This table lists the electronic permittivity, band gap and static permittivity of 7 crystals of three elements. The values were calculated with r2SCAN+D3(BJ) in the unnamed plane-wave code.

```
crystal     structure  electronic relative permittivity  band gap (eV)  static relative permittivity
B2AsP              Cm                             8.936           1.22                           9.0
Al2InN3        Cmc2_1                             5.030           2.80                           9.6
MgSnO3            R-3                             3.557           3.60                           9.8
LiCuS    half-Heusler                             6.473           1.47                          10.0
ThGeO4         I4_1/a                             4.111           4.93                          18.5
Hf2GeN4         I-42d                             6.891           2.09                          27.1
AlBiO3            R3c                             5.496           3.43                          51.2
```

ThGeO4 has a band gap of 4.93 eV. This is the largest band gap in the table. B2AsP has the smallest band gap, at 1.22 eV. Crystals with a larger band gap tend to have a lower electronic permittivity. This is a general trend and not a strict rule. Comparing ThGeO4 and MgSnO3 shows an exception. The band gap is larger for ThGeO4 (4.93 eV) than for MgSnO3 (3.60 eV). The electronic permittivity, however, is higher for ThGeO4 (4.111) than for MgSnO3 (3.557). Of the crystals in the table, 3 contain oxygen. Their mean band gap is 3.99 eV. The mean band gap of all others is 1.90 eV.